## Comparison of distance to the site's neighbours and change in volume per atom across lead-doped crystals

The following values of distance to the site's neighbours and change in volume per atom were computed for 14 lead-doped crystals. All calculations were performed with MACE-MPA-0 in MACE.

| crystal | crystal structure | defect | mean distance to neighbours (Å) | change in volume (%) |
|---|---|---|---|---|
| ScVO4 | I4_1/a | Pb-doped, cell of 24 atoms | 2.09 | 4.274 |
| LiAlO2 | R-3m | Pb-doped, +1% biaxial strain in the (0001) plane, cell of 52 atoms | 2.15 | 1.059 |
| GaN | zinc blende | Pb-doped, cell of 32 atoms | 2.20 | 3.140 |
| HfSiO4 | I4_1/amd | Pb-doped, cell of 36 atoms | 2.27 | 1.771 |
| TaInSi2O8 | I-4m2 | Pb-doped, cell of 48 atoms | 2.33 | 1.596 |
| Sc4C3 | I-43d | Pb-doped, cell of 28 atoms | 2.35 | 1.669 |
| ScFeBi2O6 | R3 | Pb-doped, cell of 30 atoms | 2.56 | −0.168 |
| Al2Ga3InP6 | Pmm2 | Pb-doped, cell of 24 atoms | 2.67 | 3.429 |
| Tl2SnAs2S6 | P-3 | Pb-doped, cell of 33 atoms | 2.74 | 1.216 |
| Li4NCl | C2/m | Pb-doped, −1.5% biaxial strain in the (10-10) plane, cell of 24 atoms | 2.75 | 33.854 |
| GaCdSbS | R3m | Pb-doped, cell of 28 atoms | 2.83 | 2.311 |
| LiGaSeS | Pmn2_1 | Pb-doped, cell of 32 atoms | 2.86 | 4.125 |
| Cu5Au3Sn8 | P2/m | Pb-doped, cell of 32 atoms | 2.91 | 0.722 |
| YAl2 | cubic Laves | Pb-doped, cell of 24 atoms | 2.94 | 2.738 |

- Of the crystals listed, Pb-doped Li4NCl has the largest change in volume per atom (33.854 %), while Pb-doped ScFeBi2O6 has the smallest change in volume per atom (−0.168 %).
- When the distance to the site's neighbours is compared with the change in volume per atom, no consistent pattern is found for these crystals.
- Averaged over the 3 crystals that contain lithium, the change in volume per atom comes to 13.013 %, against 2.063 % for the crystals that do not.
- The crystals Pb-doped Tl2SnAs2S6 and Pb-doped Li4NCl have nearly the same distance to the site's neighbours (2.74 Å and 2.75 Å), yet their values of change in volume per atom differ clearly: 1.216 % against 33.854 %.